Calculations with VASP at the PBEsol level have now been completed for 18 crystals of space group P4mm that contain tin, and the table gives their mean nearest-neighbour distance, density and formation energy. Unlike the other columns, the mean atomic mass comes from the formula and not from the calculations.

| crystal | mean nearest-neighbour distance (Å) | density (g/cm³) | mean atomic mass (u) | formation energy (eV/atom) |
|---|---|---|---|---|
| MgSn2Pb2Te5 | 3.075 | 7.2 | 131 | −0.2129 |
| InAuSn2 | 3.045 | 9.8 | 137 | −0.0671 |
| ZnSn2Pb2Te5 | 3.004 | 7.6 | 136 | −0.1218 |
| Cs2Sn2Br3Cl3 | 2.997 | 3.9 | 85 | −1.4045 |
| InAg9AuSn | 2.885 | 11.1 | 117 | −0.0430 |
| CdSnTeSe | 2.864 | 6.7 | 109 | −0.3530 |
| EuSnCl2O2 | 2.463 | 6.0 | 62 | −1.9813 |
| Sr2ZrSnO6 | 2.203 | 5.8 | 48 | −2.8452 |
| BaHfSnPbO6 | 2.191 | 8.8 | 74 | −2.4998 |
| BaSrTiSnO6 | 2.141 | 6.2 | 49 | −2.7739 |
| Hf2SnPb3O9 | 2.137 | 9.9 | 83 | −2.2686 |
| CaSn2PbO6 | 2.120 | 7.1 | 58 | −1.8468 |
| NbSnPb2O6 | 2.097 | 8.3 | 72 | −1.7913 |
| Ca2HfSnO6 | 2.097 | 5.9 | 47 | −2.8164 |
| NaSnO3 | 2.085 | 4.2 | 38 | −1.2065 |
| LiSnH3 | 2.020 | 2.4 | 26 | 0.1808 |
| MgSnO3 | 2.007 | 4.6 | 38 | −1.8293 |
| YbWSnO6 | 1.979 | 7.9 | 64 | −2.3734 |

Crystals with a higher mean atomic mass mostly have a higher density as well, though not in every case. Against this trend, Cs2Sn2Br3Cl3 has a higher mean atomic mass than BaSrTiSnO6 (85 u and 49 u), but its density of 3.9 g/cm³ is lower than the 6.2 g/cm³ of BaSrTiSnO6.

For Cs2Sn2Br3Cl3 the atoms are heavier than for BaSrTiSnO6, yet the density is lower. The reason is the larger volume per atom of Cs2Sn2Br3Cl3, 36.32 Å³ against 13.01 Å³, as density equals mean atomic mass over volume per atom. For density, the range runs from 2.4 g/cm³ for LiSnH3 up to 11.1 g/cm³ for InAg9AuSn. These calculations leave open whether all the crystals can be made, and some are known only on paper.